# Calculated distance to the site's neighbours and change in volume per atom across point defects in crystals that contain tin

Here we compare 11 point defects in crystals that contain tin by their distance to the site's neighbours and change in volume per atom. Every value comes from a SevenNet-l3i5 calculation in SevenNet.

| crystal | crystal structure | defect | mean distance to neighbours (Å) | change in volume (%) |
|---|---|---|---|---|
| Hf2SnC | P6_3/mmc | 12.5% Pb | 3.227 | 0.436 |
| SnPbTeSe | R3m | 14.3% Bi | 3.122 | -0.186 |
| InAu5Sn6 | C2/m | 8.33% Pb | 3.017 | 0.887 |
| SnPb2Se3 | P-3m1 | Au-doped, cell of 24 atoms | 2.936 | -2.673 |
| AuSn | NiAs type | Mo-doped, cell of 32 atoms | 2.828 | -1.073 |
| SiGe3Sn4 | P3m1 | 6.25% In, +3% biaxial strain in the (0001) plane | 2.745 | -0.013 |
| GeSn | Imm2 | 10% As | 2.733 | 0.922 |
| Si7Sn5 | Cm | 4.76% As | 2.690 | 0.488 |
| SiGe2Sn | P3m1 | In-doped, cell of 36 atoms | 2.638 | 0.026 |
| Mn3SnC | Pm-3m | B-doped, cell of 35 atoms | 1.999 | 0.556 |
| Si4GeSn2C5 | Cm | 25% B | 1.765 | -6.354 |

The change in volume per atom ranges from -6.354 % for Si4GeSn2C5 with 25% B up to 0.922 % for GeSn with 10% As. The distance to the site's neighbours and the change in volume per atom show no clear relation in this table.